For this entry we calculated the refractive index at 193 nm, median optical transition energy and extinction coefficient at 589 nm of 10 crystals that contain tellurium, using r2SCAN (shifted to the HSE06 gap) as implemented in VASP. The mean atomic mass column is taken from the formula, not from any of the runs.

```
crystal,structure,mean atomic mass (u),refractive index at 193 nm,median optical transition energy (eV),extinction coefficient at 589 nm
Zn3Cd2TeS4,R3m,68,2.58,6.208,0.0
CuTeCN,P6_3mc,54,1.67,5.873,0.0
Ga2TeSeS,Cc,76,2.40,6.000,0.0
InTe,I4/mcm,121,1.13,3.382,0.6
Ge3Te2Se,I4/mmm,92,1.01,1.592,6.7
Mg2Zn3TeS4,R3m,50,2.86,6.954,0.0
Zn3Be2TeS4,R3m,47,3.35,7.201,0.0
Pb3Te2Se,I4/mmm,159,1.16,2.571,2.5
Bi2TeO6,Cmce,71,2.68,8.289,0.0
Cu2HgGeTeS3,Cm,78,2.12,4.430,0.6
```

- No crystal in the table has a refractive index at 193 nm above that of Zn3Be2TeS4 (3.35) or below that of Ge3Te2Se (1.01).
- Where the median optical transition energy is higher, the refractive index at 193 nm is usually higher too.
- For CuTeCN and Cu2HgGeTeS3 the rule breaks down. The median optical transition energy is 5.873 eV for CuTeCN and 4.430 eV for Cu2HgGeTeS3, while the refractive index at 193 nm is 1.67 for CuTeCN and 2.12 for Cu2HgGeTeS3, so the refractive index at 193 nm of CuTeCN is lower.
- For the 3 entries that contain zinc, the mean refractive index at 193 nm comes to 2.93. For all other entries it is 1.74.